Arsenic vacancies compared by defect formation energy, maximum shift of a host atom and outward shift of the neighbours

Calculated values only: defect formation energy, maximum shift of a host atom and outward shift of the neighbours of 17 arsenic vacancies, obtained with MACE at the MACE-MPA-0 level.

```
crystal     crystal structure                                                defect  defect formation energy (eV)  max. shift of a host atom (Å)  mean outward shift of neighbours (Å)
ScBAs2                     Cm            As vacancy (site 3 of 6), cell of 35 atoms                          2.08                            1.6                                  0.71
Ga3In3As5P               Pmm2            As vacancy (site 1 of 3), cell of 23 atoms                          2.09                            0.8                                 -0.33
AlAs              zinc blende                          As vacancy, cell of 31 atoms                          2.44                            0.4                                 -0.37
GaIn3As2P2                 Pm  As vacancy (next to 1 Ga and 3 In), cell of 31 atoms                          1.56                            0.7                                 -0.27
Be2Si2As3P                 Pm            As vacancy (site 2 of 3), cell of 31 atoms                          1.95                            0.4                                  0.18
Ca3VAs2C                P-6m2                          As vacancy, cell of 27 atoms                          0.53                            0.2                                  0.01
In3AsPN                  P3m1                          As vacancy, cell of 23 atoms                          1.16                            0.5                                 -0.28
MgCuAs                 P4/nmm                          As vacancy, cell of 23 atoms                          1.87                            0.1                                 -0.08
BAs               zinc blende                          As vacancy, cell of 31 atoms                          3.45                            0.4                                  0.38
CoAs                     Pnma                          As vacancy, cell of 31 atoms                          2.17                            0.1                                  0.11
Ga3In2As5                 R3m            As vacancy (site 2 of 5), cell of 39 atoms                          1.60                            0.5                                 -0.48
Al5GaInAs7                 Cm            As vacancy (site 7 of 7), cell of 27 atoms                          3.48                            0.5                                 -0.39
Fe2As                  P4/nmm                          As vacancy, cell of 23 atoms                          1.74                            0.7                                 -0.32
Al3GaAs3P                 R3m            As vacancy (site 2 of 3), cell of 31 atoms                          3.43                            0.4                                 -0.31
Al2GaAs2P                P3m1           As vacancy (next to 4 Al), cell of 23 atoms                          3.36                            0.4                                 -0.34
Al2AsP                   P3m1                          As vacancy, cell of 35 atoms                          3.22                            0.6                                 -0.08
Ca2Mg4AsN3                 Cm                          As vacancy, cell of 49 atoms                          2.09                            0.6                                 -0.05
```

Here the outward shift of the neighbours gives no useful hint about the maximum shift of a host atom. Averaged over the 6 crystals that contain gallium, the outward shift of the neighbours is -0.35 Å, against 0.02 Å for the rest. Between the As vacancy in Ga3In2As5 (-0.48 Å) and the As vacancy in ScBAs2 (0.71 Å) lies the whole spread of outward shift of the neighbours in this table. The defects are neutral. Their energies are for atoms exchanged with the pure elements.